We calculated the minimum direct gap, ionisation energy and electron affinity of 7 films that contain copper with PBE+D3, using CP2K, and list them in the table. The calculations use crystal structures that had already been relaxed with another method, PBE.

\begin{tabular}{lrrrrr}
\hline
crystal & crystal structure & film & minimum direct gap (eV) & ionisation energy (eV) & electron affinity (eV) \\
\hline
LiCuO(110) & I4/mmm & 12.0 Å & 1.62 & 3.93 & 2.413 \\
CuBiSeO(100) & P4/nmm & 7.9 Å & 0.51 & 4.34 & 3.858 \\
CuAgAs2S2(100) & Pmn2\_1 & 5.8 Å & 1.07 & 5.05 & 3.998 \\
CuSbS2(010) & Pnma & 9.6 Å & 1.01 & 5.04 & 4.320 \\
InCuSe2(110) & I-42d & 8.3 Å & 0.61 & 4.98 & 4.368 \\
InCuO2(11-20) & R-3m & 5.0 Å & 0.23 & 4.67 & 4.440 \\
CuBiTeSe(010) & Pmc2\_1 & 8.7 Å & 0.40 & 4.64 & 4.486 \\
\hline
\end{tabular}

The electron affinity and the minimum direct gap largely run against each other: a larger electron affinity usually comes with a smaller minimum direct gap. CuSbS2(010) and CuBiSeO(100) provide a counterexample. The electron affinity of CuSbS2(010) is larger (4.320 eV against 3.858 eV), but the minimum direct gap of CuSbS2(010) is larger (1.01 eV against 0.51 eV).

At 1.62 eV, the minimum direct gap of LiCuO(110) is the largest in the table. At the other end stands InCuO2(11-20), whose minimum direct gap of 0.23 eV is the smallest. The mean minimum direct gap is 0.51 eV for the 3 crystals that contain selenium and 0.98 eV for those that do not.